### Computed density and degree of spin polarisation near the Fermi level for crystals that contain gold

Calculated with PBEsol in VASP, the density and degree of spin polarisation near the Fermi level of 12 crystals that contain gold are collected in the table below.

\begin{tabular}{lrrr}
\hline
crystal & structure & density (g/cm³) & degree of spin polarisation (\%) \\
\hline
ErNi4Au & F-43m & 12.396 & 62.20 \\
Zn2CrAu & P4/mmm & 10.790 & 14.49 \\
AlCoAu & P3m1 & 11.207 & 35.28 \\
Mn2Au & I4/mmm & 11.746 & 23.64 \\
Li4In2CoAu & R3m & 6.916 & 16.82 \\
CoAgAu2 & C2/m & 15.039 & 70.59 \\
NdAuPb & P6\_3mc & 11.957 & 85.91 \\
Ni6AuHg & P-6m2 & 12.611 & 65.52 \\
BaMnAu2 & P4/mmm & 11.075 & 42.04 \\
Ni2Au & I4/mmm & 13.798 & 66.94 \\
GdAuSb2 & P4/nmm & 10.559 & 7.81 \\
MnAuSb & half-Heusler & 9.740 & 38.91 \\
\hline
\end{tabular}

Among these crystals, NdAuPb has the highest degree of spin polarisation near the Fermi level, at 85.91 %, while GdAuSb2 has the lowest, at 7.81 %. Taken over the whole table, a higher density is mostly found together with a higher degree of spin polarisation near the Fermi level. Compare Li4In2CoAu and GdAuSb2. Although the degree of spin polarisation near the Fermi level of Li4In2CoAu is higher (16.82 % against 7.81 %), its density (6.916 g/cm³) is lower than the 10.559 g/cm³ of GdAuSb2. Averaged over the 3 crystals that contain nickel, the degree of spin polarisation near the Fermi level comes to 64.89 %. For the others the mean is 37.28 %.